**Elastic constant C12, elastic constant C11 and effective hole mass of crystals of space group I4/mmm**

Each row is one of 16 crystals of space group I4/mmm, and the columns give its elastic constant C12, elastic constant C11 and effective hole mass as calculated with PBEsol using Quantum ESPRESSO.

<table>
<tr><th>crystal</th><th>C12 (GPa)</th><th>C11 (GPa)</th><th>hole mass (mₑ)</th></tr>
<tr><td>Sc2GaN3</td><td>69</td><td>421.4</td><td>0.342</td></tr>
<tr><td>Mg4ZnO5</td><td>62</td><td>325.1</td><td>0.828</td></tr>
<tr><td>Y2GaN3</td><td>63</td><td>307.6</td><td>0.362</td></tr>
<tr><td>K2SrNb2O7</td><td>52</td><td>283.2</td><td>1.893</td></tr>
<tr><td>Sr2TiO4</td><td>68</td><td>264.8</td><td>1.453</td></tr>
<tr><td>K2SrSb2O7</td><td>43</td><td>233.5</td><td>2.118</td></tr>
<tr><td>Sr3Al2O6</td><td>142</td><td>208.2</td><td>1.052</td></tr>
<tr><td>Ca2ZnN2</td><td>36</td><td>161.0</td><td>0.766</td></tr>
<tr><td>CaC2</td><td>32</td><td>104.3</td><td>2.433</td></tr>
<tr><td>Sr4Sb2O</td><td>21</td><td>94.8</td><td>0.262</td></tr>
<tr><td>Ag3BrCl2</td><td>54</td><td>65.0</td><td>0.504</td></tr>
<tr><td>Li2CN2</td><td>32</td><td>63.3</td><td>1.108</td></tr>
<tr><td>Li2SiN2</td><td>23</td><td>62.7</td><td>1.292</td></tr>
<tr><td>Zn2CdBr4F2</td><td>24</td><td>60.4</td><td>0.883</td></tr>
<tr><td>Li2P2C</td><td>12</td><td>35.4</td><td>0.288</td></tr>
<tr><td>K2MgI4</td><td>6</td><td>28.5</td><td>1.157</td></tr>
</table>

The largest effective hole mass in the table belongs to CaC2 (2.433 mₑ), the smallest to Sr4Sb2O (0.262 mₑ). The elastic constant C12 does not follow the effective hole mass in any clear way here. Take the 3 crystals that contain potassium. Their mean effective hole mass is 1.723 mₑ, against 0.890 mₑ for the others.